# Films that contain aluminium: band gap and ionisation energy

We calculate the band gap and ionisation energy of 8 films that contain aluminium with LDA, using PySCF, and collect the results in the table below. All structures come from a prior relaxation with PBE.

```
crystal         crystal structure    film  band gap (eV)  ionisation energy (eV)
AlP(110)              zinc blende   5.8 Å            0.3                   5.901
Al2InP3(11-20)               P3m1   8.0 Å            1.4                   5.757
AlSb(110)             zinc blende   4.4 Å            1.5                   5.360
AlInSbAs(110)              P222_1  13.1 Å            0.8                   5.090
AlInAs2(11-20)                R3m   6.3 Å            0.5                   5.400
AlIn2As2P(010)                 Cm   4.2 Å            1.8                   5.530
Al5AsP4(11-20)                R3m   7.9 Å            1.3                   5.955
Al2SeS(100)                Pmn2_1   7.5 Å            1.4                   5.929
```

For band gap, the values run between 0.3 eV for AlP(110) and 1.8 eV for AlIn2As2P(010). Sorting by band gap does not bring the ionisation energy values into any clear order.